## Computed density of states near the Fermi level and Debye temperature of crystals of the Cu3Au type

For 17 crystals of the Cu3Au type, the density of states near the Fermi level and Debye temperature given here were obtained from calculations with PBE, performed in SIESTA 5.4.2.

| crystal | DOS within 0.2 eV of the Fermi level (states/eV per atom) | elastic Debye temperature (K) |
|---|---|---|
| MgAu3 | 0.3 | 175.14 |
| Cd3Cu | 0.3 | 168.37 |
| InCd3 | 0.4 | 114.46 |
| NbZn3 | 0.4 | 442.40 |
| Au3Pd | 0.4 | 150.03 |
| Li3Cu | 0.4 | 334.52 |
| Mg3Hg | 0.4 | 248.47 |
| Al3Co | 0.4 | 529.91 |
| Mg3Sn | 0.4 | 315.42 |
| Mg3Al | 0.4 | 424.44 |
| NbIr3 | 0.4 | 439.60 |
| AlPt3 | 0.7 | 308.69 |
| HfRh3 | 0.9 | 391.50 |
| La3In | 1.4 | 175.16 |
| NiPt3 | 1.7 | 302.67 |
| PdPt3 | 1.9 | 238.82 |
| Pd3Pt | 1.9 | 251.09 |

The density of states near the Fermi level does not follow the Debye temperature in any recognizable way across the crystals listed. The crystals MgAu3 and La3In are almost equal in Debye temperature (175.14 K and 175.16 K) but distinctly different in density of states near the Fermi level (0.3 states/eV per atom and 1.4 states/eV per atom).